For 6 crystals of space group Pmm2 I computed the lattice parameter a, band gap and density with rSCAN in GPAW 26.7.0, and the results are collected in the table below. The mean atomic mass column comes straight from the chemical formula rather than from the calculations.

| crystal | a (Å) | band gap (eV) | mean atomic mass (u) | density (g/cm³) |
|---|---|---|---|---|
| GaB5As6 | 3.471 | 0.56 | 47.8 | 5.28 |
| Si7Ge | 3.870 | 0.72 | 33.7 | 2.73 |
| AlGaAsP | 3.947 | 1.60 | 50.7 | 3.88 |
| Al5GaAs6 | 4.017 | 1.77 | 54.5 | 3.95 |
| ScCuTeS | 4.029 | 0.00 | 67.0 | 5.14 |
| AlInAsP | 4.069 | 1.49 | 61.9 | 4.27 |

Of all the entries, AlInAsP shows the largest lattice parameter a (4.069 Å) and GaB5As6 the smallest (3.471 Å). There is a general tendency for the lattice parameter a to be larger where the mean atomic mass is higher, with some exceptions. The trend breaks for GaB5As6 relative to Si7Ge, where a higher mean atomic mass (47.8 u rather than 33.7 u) comes with a lattice parameter a that is smaller, namely 3.471 Å rather than 3.870 Å.